The table contains 11 point defects in crystals that contain nitrogen. For each crystal it shows the maximum gap near the Fermi level, outward shift of the neighbours and defect formation energy, calculated with PBEsol in GPAW.

```
crystal    crystal structure                                               defect  max. gap near the Fermi level (eV)  mean outward shift of neighbours (Å)  defect formation energy (eV)
SiGe5N8                   Pm            N vacancy (site 6 of 8), cell of 27 atoms                               1.084                                -0.108                         2.477
SiGeN2O                   Cm                  Si-on-Ge antisite, cell of 30 atoms                               3.551                                -0.105                        -2.642
Sc3Al2N5                C2/m    Al-on-Sc antisite (site 1 of 2), cell of 30 atoms                               0.737                                -0.069                         1.645
Ge2SiN4               spinel                  Si-on-Ge antisite, cell of 28 atoms                               1.590                                -0.066                        -2.311
Sc2AlN3                P-3m1                  Al-on-Sc antisite, cell of 24 atoms                               0.556                                -0.059                         1.947
Si3Ge3N8                R-3m  N vacancy (next to 3 Ge and 1 Si), cell of 27 atoms                               1.084                                -0.002                         3.622
B2PN                     R3m                    B-on-N antisite, cell of 28 atoms                               0.296                                 0.059                         2.119
MgGeN2                  R-3m                         Mg vacancy, cell of 27 atoms                               2.642                                 0.069                         5.240
Mg2SiGeN4                 Pc    Ge-on-Mg antisite (site 2 of 2), cell of 32 atoms                               1.638                                 0.120                         4.121
Si3N4                  I-43d                   Si-on-N antisite, cell of 28 atoms                               1.788                                 0.326                         5.713
Ge3N4                 P6_3/m     Ge-on-N antisite (site 2 of 2), cell of 28 atoms                               0.765                                 0.402                         4.159
```

In general, the outward shift of the neighbours is larger where the defect formation energy is higher, although there are exceptions. Compare the N vacancy in SiGe5N8 and the Si-on-Ge antisite in Ge2SiN4. The N vacancy in SiGe5N8 has the higher defect formation energy, 2.477 eV against -2.311 eV. Its outward shift of the neighbours, however, is smaller: -0.108 Å against -0.066 Å. The Ge-on-N antisite in Ge3N4 has the largest outward shift of the neighbours, 0.402 Å. The N vacancy in SiGe5N8 has the smallest, -0.108 Å. Although the Ge-on-Mg antisite in Mg2SiGeN4 and the Ge-on-N antisite in Ge3N4 are almost equal in defect formation energy (4.121 eV, 4.159 eV), they differ clearly in outward shift of the neighbours (0.120 Å, 0.402 Å). Defect energies in this section are for neutral defects, with atoms exchanged with the pure elements.